Table 1 lists the product of resistivity and mean free path and formation energy of 6 crystals of space group Immm that contain ruthenium, calculated at the PBE level with VASP 6.6.1.

```
crystal  resistivity × mean free path (×10⁻¹⁶ Ω m²)  formation energy (eV/atom)
AlRu3                                         7.754                     -0.1404
TiRu3                                         7.908                     -0.1033
IrRu2                                         4.266                      0.0034
PtRu2                                         6.346                      0.0082
RhRu2                                         4.773                      0.0555
AgRu3                                         8.040                      0.5677
```

AgRu3 shows the highest formation energy in the set, 0.5677 eV/atom, and AlRu3 the lowest, -0.1404 eV/atom. No clear relation between formation energy and product of resistivity and mean free path is apparent in this table.